Computed elastic constant C13, elastic constant C33, elastic constant C12 and elastic constant C44 for crystals of three elements

For 7 crystals of three elements, the elastic constant C13, elastic constant C33, elastic constant C12 and elastic constant C44 given here were obtained from SevenNet-l3i5 calculations carried out with SevenNet.

| crystal | structure | C13 (GPa) | C33 (GPa) | C12 (GPa) | C44 (GPa) |
|---|---|---|---|---|---|
| SrLiAl | P6_3/mmc | 12 | 28.21 | 20.00 | 11.4 |
| CoNi3Ge8 | P4/mmm | 93 | 117.27 | 88.04 | 16.3 |
| Ag8O3F | P-3m1 | 85 | 181.21 | 78.21 | 32.3 |
| Al3Ni2Rh | P-3m1 | 119 | 257.42 | 138.38 | 30.2 |
| TiAl4C4 | P-3m1 | 66 | 325.53 | 133.73 | 108.2 |
| NbSiC2 | R3m | 124 | 337.37 | 127.35 | 40.6 |
| InB3N4 | P3m1 | 115 | 647.31 | 107.61 | 74.1 |

The elastic constant C33 and the elastic constant C44 tend to rise together: where the elastic constant C33 is higher, the elastic constant C44 is mostly higher too. The tendency does not hold for every pair. Al3Ni2Rh has the higher elastic constant C33 (257.42 GPa against 181.21 GPa for Ag8O3F), yet its elastic constant C44 of 30.2 GPa is lower than that of Ag8O3F, at 32.3 GPa. The elastic constant C33 is highest for InB3N4, at 647.31 GPa, and lowest for SrLiAl, at 28.21 GPa.